# Density of states near the Fermi level and distance to the site's neighbours of point defects in crystals that contain copper

Below, the table shows the density of states near the Fermi level and distance to the site's neighbours of 10 point defects in crystals that contain copper, as we calculate them with PBEsol in SIESTA.

| crystal | crystal structure | defect | DOS within 0.4 eV of the Fermi level (states/eV per atom) | mean distance to neighbours (Å) |
|---|---|---|---|---|
| CuSe2 | Pnnm | 12.5% S | 0.49 | 2.38 |
| CuAsS | Pnma | 25% Zn | 0.14 | 2.40 |
| Sr2CuI2O2 | – | 12.5% La, sheet | 0.10 | 2.44 |
| Cu3Ge | P-6m2 | 16.7% Fe | 0.46 | 2.61 |
| CuPd | CsCl type | 12.5% Pt | 0.80 | 2.63 |
| Al3Cu4Ru3 | Pm | 25% Pd | 0.64 | 2.66 |
| AlCu2Ag | P2/m | 25% Au | 0.27 | 2.69 |
| CuAu2Sn3 | Cmc2_1 | 8.33% As | 0.38 | 2.76 |
| CuAu5Sn6 | R-3 | 10% Zn | 0.35 | 2.79 |
| CuAuSn2 | P3m1 | 5.56% Pb | 0.32 | 2.85 |

For this set of crystals, knowing the density of states near the Fermi level tells us little about the distance to the site's neighbours. The mean distance to the site's neighbours is 2.80 Å for the 3 crystals that contain tin, compared with 2.54 Å for the rest of the table.